Here are 15 crystals of space group P3m1, each with its shear modulus, density and elastic constant C11. The numbers come from calculations with PET-OMat-S, run in UPET.

<table>
<tr><th>crystal</th><th>shear modulus (GPa)</th><th>density (g/cm³)</th><th>C11 (GPa)</th></tr>
<tr><td>Nb3WMo2C3</td><td>115.5</td><td>9.5</td><td>431.50</td></tr>
<tr><td>TaNb3Mo2C3</td><td>103.1</td><td>9.3</td><td>412.02</td></tr>
<tr><td>ZrSi7C8</td><td>133.0</td><td>3.6</td><td>411.27</td></tr>
<tr><td>TiVC</td><td>59.9</td><td>5.1</td><td>363.77</td></tr>
<tr><td>NiCuRh</td><td>83.2</td><td>10.0</td><td>323.27</td></tr>
<tr><td>CoNi3SiGe</td><td>56.0</td><td>8.2</td><td>313.54</td></tr>
<tr><td>MgSnN2</td><td>59.4</td><td>4.9</td><td>208.00</td></tr>
<tr><td>In2Ni2Au</td><td>32.6</td><td>10.4</td><td>146.22</td></tr>
<tr><td>Al3As2P</td><td>41.9</td><td>3.2</td><td>134.88</td></tr>
<tr><td>Al2InSbAs2</td><td>29.6</td><td>4.4</td><td>97.10</td></tr>
<tr><td>Mg5Zn3SeS7</td><td>21.8</td><td>2.9</td><td>87.81</td></tr>
<tr><td>Ga2InBSb4</td><td>13.4</td><td>5.5</td><td>74.62</td></tr>
<tr><td>In2SbAs</td><td>20.2</td><td>5.3</td><td>70.41</td></tr>
<tr><td>ZnHgTeSe</td><td>15.7</td><td>6.5</td><td>59.47</td></tr>
<tr><td>Mg4Cd4Te7Se</td><td>12.8</td><td>4.6</td><td>53.83</td></tr>
</table>

Nb3WMo2C3 has the highest elastic constant C11 in the table. The lowest belongs to Mg4Cd4Te7Se. In most cases, the crystals with the higher shear modulus also show the higher elastic constant C11. ZrSi7C8 and Nb3WMo2C3 break the pattern. The shear modulus of ZrSi7C8, 133.0 GPa, is higher than the 115.5 GPa of Nb3WMo2C3. Even so, its elastic constant C11 is lower: 411.27 GPa against 431.50 GPa. The shear modulus barely separates TiVC (59.9 GPa) from MgSnN2 (59.4 GPa). The elastic constant C11 does, at 363.77 GPa and 208.00 GPa.